For 8 crystals of space group I4mm, I ran PBE calculations in VASP and collected the minimum direct gap and volume per atom in the table below.

| crystal | minimum direct gap (eV) | volume per atom (Å³) |
|---|---|---|
| MgPb4Se4S | 0.7 | 28.06 |
| TaSbO5 | 1.8 | 18.93 |
| ZnSnO2 | 1.2 | 16.65 |
| BaLaInO4 | 3.4 | 16.47 |
| SrYGaO4 | 4.1 | 12.91 |
| LaMgAlO4 | 2.5 | 12.34 |
| ScAlInN3 | 1.0 | 11.22 |
| Sc4Al2InN7 | 0.3 | 11.03 |

The extremes of the volume per atom are MgPb4Se4S at 28.06 Å³ and Sc4Al2InN7 at 11.03 Å³. Sorting by volume per atom does not put the minimum direct gap in any recognizable order. Averaged over the 3 entries that contain aluminium, the volume per atom is 11.53 Å³. The remaining crystals average 18.60 Å³. A close match in volume per atom does not mean a close minimum direct gap. ZnSnO2 and BaLaInO4 have 16.65 Å³ and 16.47 Å³, but 1.2 eV and 3.4 eV.